Table of maximum atomic spin moments for crystals that contain potassium

The following table collects the calculated maximum atomic spin moments of 15 crystals that contain potassium. The calculations were carried out in VASP at the r2SCAN level. The crystal structures had previously been relaxed with PBE+U. Mean atomic masses are included for reference. They are fixed by the formula and are not calculated quantities.

```
crystal                max. spin moment of an atom (μB)  mean atomic mass (u)
KFeS2O8 (C2/m)                                      4.2                  23.9
KV2CrO7 (P2/c)                                      2.8                  27.7
K3Ca2VO6 (Fddd)                                     0.0                  28.7
K2TiFe3F12 (C2/m)                                   3.8                  29.0
KCr8O13 (R-3)                                       2.8                  30.1
K2Fe2O3F2 (C2/m)                                    3.9                  30.7
K4ZnCo3F12 (Cmmm)                                   2.8                  31.3
K2SrV2O7 (I4/mmm)                                   0.0                  31.6
K2VGe3O9 (P6_3/m)                                   1.0                  32.7
Rb2KVF7 (P4/mbm)                                    1.0                  35.8
K2Nb4Cr2O13 (C2/m)                                  3.6                  36.3
Cs2KMn3F9 (R3m)                                     4.6                  42.7
Rb4K2Co2O5 (C2/m)                                   2.5                  47.5
Cs2K4Ni2O5 (P4_2/mnm)                               1.4                  47.7
KVBiO4 (R-3)                                        1.0                  51.9
```

For the crystals in the table, the mean atomic mass does not follow the maximum atomic spin moment in any evident way.